# Calculated maximum zone-centre phonon frequency without LO shift, band gap and density of crystals of three elements

This entry records calculated maximum zone-centre phonon frequency without LO shift, band gap and density for 11 crystals of three elements. All values were obtained with PBE as implemented in VASP.

| crystal | max. phonon at Γ, no LO shift (cm⁻¹) | band gap (eV) | density (g/cm³) |
|---|---|---|---|
| BaInF3 (cubic perovskite) | 192.50 | 0.000 | 4.7 |
| RbTl2Bi (Heusler) | 86.78 | 0.000 | 8.1 |
| NaGdO2 (I4_1/amd) | 393.90 | 3.165 | 6.1 |
| Al2CuAg (Pmm2) | 307.76 | 0.000 | 6.1 |
| LiNiSn2 (P-3m1) | 339.64 | 0.000 | 6.2 |
| LiAsF6 (R-3) | 642.26 | 5.016 | 3.2 |
| Fe2CoNi (P4/mmm) | 249.44 | 0.000 | 8.3 |
| ScAl2N3 (Cmc2_1) | 704.78 | 2.939 | 3.3 |
| OsAsP (Pmn2_1) | 464.68 | 0.733 | 10.1 |
| Na2MgSn (P6_3/mmc) | 228.44 | 0.000 | 2.8 |
| CaPdCl6 (R-3) | 305.07 | 1.159 | 2.9 |

ScAl2N3 shows the highest maximum zone-centre phonon frequency without LO shift, 704.78 cm⁻¹, whereas RbTl2Bi shows the lowest, 86.78 cm⁻¹. On the whole, the maximum zone-centre phonon frequency without LO shift is higher where the band gap is larger, though the tendency is not strict. CaPdCl6 and LiNiSn2 run against this tendency. CaPdCl6 has the larger band gap of the two (1.159 eV against 0.000 eV), yet its maximum zone-centre phonon frequency without LO shift is lower (305.07 cm⁻¹ against 339.64 cm⁻¹).